The following table contains calculated values of the band gap and transverse speed of sound for 8 crystals of space group Cm. The calculations were carried out in VASP 6.6.1 with PBEsol.

| crystal | band gap (eV) | transverse speed of sound (km/s) |
|---|---|---|
| Nb2AsP3 | 0.0 | 4.188 |
| In2CdSnAsP3 | 0.2 | 2.429 |
| Al5Sb3AsP | 0.7 | 2.928 |
| CsRbTeSe4 | 0.8 | 1.382 |
| MgCdTe2 | 1.4 | 1.589 |
| Zn3CdS4 | 1.7 | 2.522 |
| CuAg2Se2C3SN3 | 1.8 | 1.594 |
| ScGa3N4 | 2.1 | 3.738 |

Of the crystals listed, Nb2AsP3 has the highest transverse speed of sound, at 4.188 km/s, and CsRbTeSe4 the lowest, at 1.382 km/s. The values of the band gap and of the transverse speed of sound show no evident relation to each other in this table.